Crystals that contain oxygen: band gap and mean nearest-neighbour distance

None of the values below were measured. The band gap and mean nearest-neighbour distance of these 10 crystals that contain oxygen were calculated with r2SCAN+D3(BJ)-ATM in the unnamed plane-wave code. The mean atomic mass is not a result of the calculations. It follows directly from the chemical formula.

```
crystal           band gap (eV)  mean nearest-neighbour distance (Å)  mean atomic mass (u)
ZrSi3O8 (Cmmm)            3.546                                 1.81                    25
ZnAlNO (Pca2_1)           2.776                                 1.86                    31
CuScO2 (R-3m)             2.461                                 1.89                    35
GaInCu2O4 (C2/m)          0.860                                 1.89                    47
Y2TaNbO8 (C2)             4.163                                 1.95                    48
Na3LiNb4O12 (C2)          4.215                                 1.97                    32
TiSnO4 (I-4m2)            2.782                                 1.98                    38
MgZr2O5 (Cmcm)            4.925                                 2.02                    36
TaO2 (P6_3/mmc)           0.000                                 2.07                    71
CaInAsO (P6_3mc)          1.336                                 2.29                    61
```

CaInAsO tops the list for mean nearest-neighbour distance with 2.29 Å, while ZrSi3O8 comes last with 1.81 Å. Where the mean nearest-neighbour distance is larger, the mean atomic mass is mostly higher too. The tendency has exceptions, among them MgZr2O5 and Y2TaNbO8. Although the mean nearest-neighbour distance of MgZr2O5 is larger, at 2.02 Å against 1.95 Å, its mean atomic mass is lower: 36 u against 48 u.